## Formation energies of crystals of space group C2/c

For this table we took 9 crystals of space group C2/c and ran PBE calculations in VASP 6.6.1 to get their formation energies. We did not compute the mean atomic mass. We just read it off the chemical formula.

```
crystal      mean atomic mass (u)  formation energy (eV/atom)
Cd2P3I                         74                      -0.271
VRh2As12                       77                      -0.215
VNi2B12                        20                       0.093
HfNb3N4                        64                      -1.287
YAuS3                          76                      -0.940
MgMn2Ga7Sn2                    72                      -0.043
Sc3InN4                        38                      -1.327
Ni2MoP12                       39                      -0.246
Ta3NbC4                        85                      -0.642
```

For formation energy, the range ran from -1.327 eV/atom for Sc3InN4 up to 0.093 eV/atom for VNi2B12. Put side by side, mean atomic mass and formation energy showed no clear relation for these crystals.